Band gaps of crystals of space group P4/mmm, calculated values

The table lists the band gaps of 9 crystals of space group P4/mmm, calculated with PBE in GPAW 26.7.0. The structures used here are those obtained from an earlier relaxation with r2SCAN. The mean atomic mass is not a calculated result but follows directly from the chemical formula.

```
crystal     mean atomic mass (u)  band gap (eV)
Cs2CdPbBr6                106.49           0.71
Sr2ZrHfO6                  54.09           3.49
ScAl2GaAs4                 58.54           0.00
Sr2TaAlO6                  47.92           1.09
TiTa2Ru3                  118.83           0.00
AlTlF4                     51.23           4.19
Ge2TeS                     76.23           0.00
ScTlF4                     54.22           4.47
HfW                       181.17           0.00
```

Crystals with a higher mean atomic mass tend to have a smaller band gap. The tendency does not hold for ScTlF4 compared with Sr2TaAlO6. Although the mean atomic mass of ScTlF4 is higher, 54.22 u as opposed to 47.92 u, its band gap of 4.47 eV is larger than the 1.09 eV of Sr2TaAlO6. It is known that PBE generally underestimates band gaps relative to measurement.